**Table of band gaps for crystals that contain oxygen**

This table holds calculated band gaps for 17 crystals that contain oxygen. The calculations used WC and were run in Quantum ESPRESSO 7.5. Before these calculations, I relaxed the crystal structures with PBE. Mean atomic masses are taken from the formulas and are not calculated results.

| crystal | structure | mean atomic mass (u) | band gap (eV) |
|---|---|---|---|
| WO2 | rutile | 72 | 0.00 |
| HfO2 | P4_2/nmc | 70 | 4.68 |
| BiSbO4 | I4_1/a | 66 | 2.19 |
| ZrW3O8 | P2/m | 64 | 0.00 |
| La2NiO4 | I4/mmm | 57 | 0.25 |
| Rh3O4 | Fd-3m | 53 | 0.00 |
| TeO2 | P4_12_12 | 53 | 2.72 |
| LiScBi2O7 | C2 | 53 | 0.76 |
| Ba2FeMoO6 | Fm-3m | 52 | 0.00 |
| TaNbO5 | Pmn2_1 | 51 | 2.16 |
| WMoO6 | P4mm | 47 | 0.15 |
| Li2Nb2PbO7 | I4/mmm | 43 | 1.54 |
| ZrTiO2 | P321 | 43 | 0.00 |
| ZnO | wurtzite | 41 | 0.59 |
| SnSiO4 | P2 | 35 | 2.60 |
| ZnFe5O8 | F-43m | 34 | 0.00 |
| TiSiO4 | P2 | 23 | 3.87 |

TeO2 and Ba2FeMoO6 have nearly the same mean atomic mass (53 u and 52 u) but clearly different values of the band gap (2.72 eV and 0.00 eV). In this table, the mean atomic mass and the band gap show no clear relation. The mean band gap is 0.05 eV for the 3 crystals that contain tungsten and 1.53 eV for all other crystals in the table. Band gaps calculated with WC are usually smaller than measured ones. Calculations of this kind do not show whether all of these crystals can be made, and some of them exist only on paper.